A table of band gaps for crystals of space group R-3c

The table lists the calculated band gaps of 10 crystals of space group R-3c, obtained at the LDA level with GPAW. Before these calculations, the crystal structures had been relaxed with PBEsol. No calculation was needed for the mean atomic mass, which followed from each formula.

| crystal | band gap (eV) | mean atomic mass (u) |
|---|---|---|
| InWAs3 | 0.000 | 105 |
| In2O3 | 1.078 | 56 |
| Al2Se3 | 1.094 | 58 |
| TaAgO3 | 1.530 | 67 |
| AlInO3 | 2.094 | 38 |
| Ga2O3 | 2.689 | 37 |
| AlGaO3 | 2.996 | 29 |
| Y2O3 | 4.366 | 45 |
| LuBO3 | 4.935 | 47 |
| Al2O3 | 6.080 | 20 |

Crystals with a higher mean atomic mass mostly had a smaller band gap. Not every pair followed this tendency. LuBO3 had the higher mean atomic mass (47 u against 37 u for Ga2O3), yet its band gap was larger: 4.935 eV against 2.689 eV.

With LDA, band gaps usually come out smaller than the measured ones.